Results for crystals of four elements: formation energy, maximum atomic spin moment and volume per atom

I ran PBE+U calculations in VASP 6.6.1 for 9 crystals of four elements, and the table gives the resulting formation energy, maximum atomic spin moment and volume per atom. I took the mean atomic mass directly from the formula, as it did not come out of the calculations.

| crystal | structure | formation energy (eV/atom) | max. spin moment of an atom (μB) | volume per atom (Å³) | mean atomic mass (u) |
|---|---|---|---|---|---|
| V2InTlO8 | P-1 | −1.996 | 0.00 | 14.93 | 45.76 |
| RbCa2V3O10 | P4/mmm | −2.657 | 0.00 | 12.85 | 29.90 |
| KTaCr3O9 | Pmn2_1 | −2.362 | 2.42 | 12.80 | 37.14 |
| Ti4FeBi6O18 | Fmm2 | −2.386 | 3.71 | 13.90 | 61.70 |
| K6FeSi2O8 | P-1 | −2.380 | 3.71 | 18.13 | 27.92 |
| La4Fe2NiO10 | I4/mmm | −2.868 | 4.29 | 13.06 | 52.12 |
| K2FeNiF7 | Imma | −2.782 | 4.42 | 14.86 | 29.61 |
| CaFeAgF6 | P-31c | −2.862 | 4.43 | 14.93 | 35.31 |
| Li2EuTa2O7 | I4/mmm | −3.210 | 6.71 | 12.19 | 53.31 |

The lowest formation energy belonged to Li2EuTa2O7 (−3.210 eV/atom) and the highest formation energy to V2InTlO8 (−1.996 eV/atom). The formation energy and the maximum atomic spin moment tended to move in opposite directions: where the formation energy was higher, the maximum atomic spin moment was mostly smaller. One exception was K6FeSi2O8: its formation energy was higher than that of RbCa2V3O10 (−2.380 eV/atom against −2.657 eV/atom), yet its maximum atomic spin moment was larger (3.71 μB against 0.00 μB).

Whether all of these crystals can be made was not something the calculations could show, and a few exist only on paper.